We ran LDA calculations in Quantum ESPRESSO for 6 films with (110) faces that contain oxygen. The table shows the resulting band gap and surface energy.

```
crystal	crystal structure	film	band gap (eV)	surface energy (J/m²)
TiO2(110)	rutile	6.4 Å	2.41	0.644
MgV2O6(110)	C2/m	9.6 Å	2.50	0.855
In2Si2O7(110)	C2/m	15.4 Å	2.50	1.107
SiO2(110)	rutile	5.9 Å	4.26	1.324
HfSiO4(110)	I4_1/amd	9.2 Å	4.50	1.630
NbBO4(110)	I4_1/amd	6.5 Å	2.80	1.819
```

- NbBO4(110) has the highest surface energy here (1.819 J/m²). TiO2(110) has the lowest (0.644 J/m²).
- A larger band gap mostly goes with a higher surface energy here.
- An example against the trend: SiO2(110) has a band gap of 4.26 eV, NbBO4(110) one of 2.80 eV. The surface energy of SiO2(110) is 1.324 J/m², which is lower than 1.819 J/m² for NbBO4(110).